Table of surface energy and mean nearest-neighbour distance for films that contain oxygen

9 films that contain oxygen were calculated with PET-MAD-S 1.6 in UPET. The table gives their surface energy and mean nearest-neighbour distance.

```
crystal        crystal structure    film  surface energy (J/m²)  mean nearest-neighbour distance (Å)
NaSbO3(10-11)                R-3   4.5 Å                   0.99                                1.982
Zr2N2O(001)                 Pnma  12.6 Å                   2.23                                2.100
Sr2PdO3(100)                Immm   3.6 Å                   1.03                                2.141
SnSiO4(100)                  I-4   5.3 Å                   0.62                                1.693
BiVO4(001)                I4_1/a   8.7 Å                   0.48                                1.824
TiNbO4(010)                 Cmmm  10.0 Å                   0.65                                1.928
YBiO3(11-20)                P3m1   3.8 Å                   0.64                                2.144
CaV2O6(110)                 C2/m   3.5 Å                   0.45                                1.751
Ta2O5(010)                  Cmmm  19.5 Å                   0.77                                1.929
```

As a rule, the entries with higher surface energies also show larger mean nearest-neighbour distances. Counterexample: NaSbO3(10-11), surface energy 0.99 J/m², mean nearest-neighbour distance 1.982 Å, against YBiO3(11-20), surface energy 0.64 J/m², mean nearest-neighbour distance 2.144 Å. The surface energy is higher for NaSbO3(10-11), the mean nearest-neighbour distance smaller. The mean nearest-neighbour distance is largest for YBiO3(11-20) at 2.144 Å and smallest for SnSiO4(100) at 1.693 Å.